## Crystals of space group P6_3mc and their formation energy and lattice parameter c

For 12 crystals of space group P6_3mc, the formation energy and lattice parameter c were obtained from PBEsol calculations carried out with ABINIT, and the results are collected in the following table.

```
crystal  formation energy (eV/atom)    c (Å)
AlGa2N3                       −0.92  15.3862
ZrTaAlC                       −0.67  14.2189
ZrAlWC                        −0.43  13.9793
TaAlMoC                       −0.40  13.5658
KSnSb                         −0.33  13.0314
KSnAs                         −0.39  12.7307
KSnP                          −0.37  12.6841
MoSiC2                         0.27  11.1182
NbSiC2                         0.12  11.0747
TaAlC2                         0.04  10.0411
NbAlC2                         0.09  10.0195
VAlC2                          0.19   9.8309
```

A higher formation energy is usually accompanied by a smaller lattice parameter c in this table. An exception is MoSiC2 compared with NbAlC2. Its formation energy is higher: 0.27 eV/atom versus 0.09 eV/atom. Its lattice parameter c is larger: 11.1182 Å versus 10.0195 Å. Among the crystals in the table, MoSiC2 has the highest formation energy, at 0.27 eV/atom, while AlGa2N3 has the lowest, at −0.92 eV/atom. Along the series VAlC2 0.19 eV/atom, NbAlC2 0.09 eV/atom, TaAlC2 0.04 eV/atom, which differ only in one element from the same group, the formation energy becomes smaller at each step. The 8 crystals that contain carbon have a mean formation energy of −0.10 eV/atom, compared with −0.50 eV/atom for the others.